### Results for films that contain tellurium: ionisation energy, electron affinity and minimum direct gap

Calculations with HSEsol in VASP were made for 12 films that contain tellurium, and the ionisation energy, electron affinity and minimum direct gap obtained from them are listed below. Relaxation of the crystal structures had been carried out earlier, with r2SCAN.

| crystal | crystal structure | film | ionisation energy (eV) | electron affinity (eV) | minimum direct gap (eV) |
|---|---|---|---|---|---|
| ZnHgTeSe(11-20) | R3m | 6.5 Å | 5.9 | 4.16 | 1.74 |
| MgTe(001) | rock salt | 11.9 Å | 5.5 | 4.16 | 1.73 |
| Ag2HgSiTe4(100) | I-42m | 9.4 Å | 5.7 | 4.82 | 1.09 |
| Cd2Hg3Te3Se2(010) | Cm | 4.6 Å | 5.8 | 3.63 | 2.20 |
| HgCdTe2(11-20) | P3m1 | 6.9 Å | 5.8 | 3.79 | 2.05 |
| ZnHg2Te3(010) | Imm2 | 20.6 Å | 5.4 | 4.49 | 0.95 |
| Cd5TeSe2S2(100) | I-4m2 | 8.6 Å | 6.0 | 4.08 | 1.93 |
| GeSnTeSe(11-20) | R3m | 4.2 Å | 5.2 | 3.79 | 1.82 |
| Cd2HgTeS2(11-20) | P3m1 | 4.3 Å | 6.2 | 3.66 | 2.57 |
| Pb2TeS(11-20) | R-3m | 6.7 Å | 4.7 | 4.48 | 0.54 |
| Sc2GeTe4(100) | I-4m2 | 5.8 Å | 5.4 | 3.95 | 1.83 |
| Zn5TeSeS3(010) | Imm2 | 7.9 Å | 5.8 | 3.35 | 2.41 |

Among the crystals of the table, Cd2HgTeS2(11-20) had the highest ionisation energy, at 6.2 eV, and Pb2TeS(11-20) the lowest, at 4.7 eV. As a tendency, the ionisation energy increased along with the minimum direct gap across the table.

One exception was GeSnTeSe(11-20): its minimum direct gap was larger than that of Ag2HgSiTe4(100) (1.82 eV against 1.09 eV), yet its ionisation energy, 5.2 eV, was lower than the 5.7 eV of Ag2HgSiTe4(100). For the 4 crystals that contain cadmium, the mean ionisation energy was 6.0 eV. For the rest of the table it was 5.5 eV.